## Data brief: maximum atomic spin moment, substitution energy and maximum gap near the Fermi level of point defects in crystals that contain zirconium

Each row is one of 6 point defects in crystals that contain zirconium. The columns give maximum atomic spin moment, substitution energy and maximum gap near the Fermi level. Every value was calculated with r2SCAN, using VASP.

```
crystal,crystal structure,defect,max. spin moment of an atom (μB),substitution energy (eV),max. gap near the Fermi level (eV)
ZrO2,P4_2/nmc,"Ta-doped, cell of 24 atoms",0.700,3.483,3.96
Zr3HfO8,I-42m,"Y-doped, cell of 48 atoms",0.056,2.584,4.63
ZrP2S6,P4_2/m,"Pb-doped, cell of 36 atoms",0.286,2.649,0.83
ZrHfGe2O8,P422,"Y-doped, cell of 48 atoms",0.038,2.122,4.14
Zr2HfTiO8,I-4,"V-doped, cell of 48 atoms",0.952,2.303,1.99
ZrHfTi2O8,P2,"Nb-doped, cell of 24 atoms",0.420,1.961,3.12
```

No clear trend links the maximum atomic spin moment to the substitution energy here. For substitution energy, Ta-doped ZrO2 leads with 3.483 eV. Nb-doped ZrHfTi2O8 comes last with 1.961 eV. Each defect is neutral. Its energy counts atoms as exchanged with the pure elements.